For 12 crystals of three elements, the elastic constant C12 and Debye temperature were calculated with GFN1-xTB, using tblite 0.8.0. The values are collected below. The mean atomic mass is not a calculated result. It follows directly from the formula.

\begin{tabular}{lrrr}
\hline
crystal & mean atomic mass (u) & C12 (GPa) & elastic Debye temperature (K) \\
\hline
AgW3S3 (P6\_3/m) & 107.9 & 79 & 213 \\
In7As3P4 (R3m) & 82.3 & 48 & 222 \\
TaSi3Ge4 (P-43m) & 69.5 & 69 & 229 \\
Ga2InAs3 (P6\_3mc) & 79.8 & 43 & 245 \\
SiGe4Sn (P3m1) & 72.9 & 52 & 276 \\
Si5Ge4Sn3 (P3m1) & 65.6 & 41 & 291 \\
Be4CdTe5 (I-4m2) & 78.6 & 27 & 314 \\
Al5InP6 (P3m1) & 36.3 & 52 & 403 \\
Al7AsP6 (R3m) & 32.1 & 45 & 457 \\
Al5GaP6 (P31m) & 32.5 & 46 & 458 \\
HfV3C4 (Pm-3m) & 47.4 & 96 & 581 \\
TaSi5C6 (P31m) & 32.8 & 141 & 614 \\
\hline
\end{tabular}

The elastic constant C12 ranges from 27 GPa for Be4CdTe5 up to 141 GPa for TaSi5C6. There is no clear connection here between the elastic constant C12 and the Debye temperature.